## Table of gap between filled and empty levels and maximum atomic spin moment: point defects in crystals that contain tellurium

Calculations with mBJ in VASP 6.6.1 give the gap between filled and empty levels and maximum atomic spin moment of the 8 point defects in crystals that contain tellurium collected in the table. Before these calculations, the structures were relaxed with PBEsol.

| crystal | crystal structure | defect | gap between filled and empty levels (eV) | max. spin moment of an atom (μB) |
|---|---|---|---|---|
| Sr2CaTeO6 | P2_1/c | 8.33% N | 3.5 | 0.588 |
| Ni3TeO6 | R3 | Fe-doped, cell of 40 atoms | 0.0 | 3.850 |
| Cd3TeO6 | P2_1/c | 8.33% N | 2.3 | 0.609 |
| Li2ZrTeO6 | R3 | Zr vacancy, cell of 39 atoms | 0.0 | 0.747 |
| MgCdTe2 | P3m1 | Sb-doped, +1.6% biaxial strain in the (0001) plane, cell of 36 atoms | 0.0 | 0.210 |
| KLiTe | P4/nmm | 25% Co, +1.5% biaxial strain in the (001) plane | 0.0 | 1.932 |
| Li2Cr3TeO8 | R-3m | In-doped, cell of 28 atoms | 0.7 | 2.702 |
| Zn2TeSe | R3m | 14.3% Bi | 0.4 | 0.304 |

The largest maximum atomic spin moment in the table belongs to Fe-doped Ni3TeO6, at 3.850 μB, and the smallest to Sb-doped MgCdTe2, at 0.210 μB. There is no obvious connection here between maximum atomic spin moment and gap between filled and empty levels.